**Overview of mean nearest-neighbour distance, density and band gap in crystals that contain bismuth**

Calculated with r2SCAN+D3(BJ) in VASP, the mean nearest-neighbour distance, density and band gap of 12 crystals that contain bismuth are collected in the table below. No calculation is involved in the mean atomic mass, which is taken from the formula.

\begin{tabular}{lrrrr}
\hline
crystal & mean nearest-neighbour distance (Å) & density (g/cm³) & mean atomic mass (u) & band gap (eV) \\
\hline
In5BiS9 (Cm) & 2.56 & 5.1 & 71.44 & 1.556 \\
NaBiS2 (P4/mmm) & 2.75 & 5.5 & 74.02 & 0.000 \\
BiBr3 (P6\_322) & 2.87 & 5.6 & 112.17 & 2.285 \\
AgBiS2 (R3m) & 2.58 & 6.1 & 95.24 & 1.782 \\
BiSb2AsTe5Se (Cm) & 2.90 & 6.6 & 124.44 & 0.359 \\
BiBr (C2/m) & 2.94 & 6.9 & 144.44 & 0.857 \\
Bi4Sb2Te3Se4S2 (P-1) & 2.80 & 6.9 & 122.82 & 0.916 \\
BiIO (Pnma) & 2.51 & 7.6 & 117.29 & 2.396 \\
BaAgBi (P6\_3/mmc) & 3.13 & 7.7 & 151.39 & 0.000 \\
Bi4TeSe (P-3m1) & 3.04 & 8.9 & 173.75 & 0.000 \\
TlBi2 (P6/mmm) & 3.31 & 11.0 & 207.45 & 0.000 \\
Au2Bi (cubic Laves) & 2.98 & 15.8 & 200.97 & 0.000 \\
\hline
\end{tabular}

Mean nearest-neighbour distance and band gap tend to move in opposite directions here: a larger band gap mostly comes with a smaller mean nearest-neighbour distance. Against the tendency, BiBr has a larger band gap than NaBiS2 (0.857 eV against 0.000 eV) and still a mean nearest-neighbour distance that is larger, 2.94 Å against 2.75 Å.